### Maximum gap near the Fermi level and substitution energy of point defects in crystals that contain hafnium

All 11 point defects in crystals that contain hafnium in the table were run with r2SCAN in GPAW, and the columns give maximum gap near the Fermi level and substitution energy.

```
crystal    crystal structure                             defect  max. gap near the Fermi level (eV)  substitution energy (eV)
ZrHfO4                Pmn2_1         Sc-doped, cell of 24 atoms                                4.31                       2.8
Ba2ZrHfO6             P4/mmm         Ca-doped, cell of 30 atoms                                3.97                       0.8
Mg2Hf3O8              P6_3mc         Cu-doped, cell of 26 atoms                                3.66                       5.4
HfSn3S8                 R-3m         In-doped, cell of 24 atoms                                0.99                       0.6
HfSn3O8                 Pmmm         Zr-doped, cell of 24 atoms                                2.58                      −5.2
ZrHf3O8                I-42m         Si-doped, cell of 24 atoms                                4.52                       3.2
Zr3HfO8                 Pmm2         Ti-doped, cell of 24 atoms                                3.86                       1.6
HfS2                       –  Se-doped, sheet, cell of 36 atoms                                1.63                       0.4
Hf2SiGeO8                I-4         La-doped, cell of 24 atoms                                4.67                       3.6
ZrHfSn2S8               C2/m         Se-doped, cell of 24 atoms                                0.59                       0.3
HfO2                  Pca2_1          F-doped, cell of 24 atoms                                4.80                       2.3
```

By and large, the substitution energy is higher for crystals whose maximum gap near the Fermi level is larger. Compare F-doped HfO2 with Cu-doped Mg2Hf3O8: F-doped HfO2 has the larger maximum gap near the Fermi level, 4.80 eV against 3.66 eV, while its substitution energy of 2.3 eV is lower than the 5.4 eV of Cu-doped Mg2Hf3O8. The same thing happens with Zr-doped HfSn3O8 and In-doped HfSn3S8. Although Zr-doped HfSn3O8 has a larger maximum gap near the Fermi level (2.58 eV vs. 0.99 eV), its substitution energy is lower, with −5.2 eV for Zr-doped HfSn3O8 against 0.6 eV for In-doped HfSn3S8.

The defects are neutral, and their energies are for atoms exchanged with the pure elements.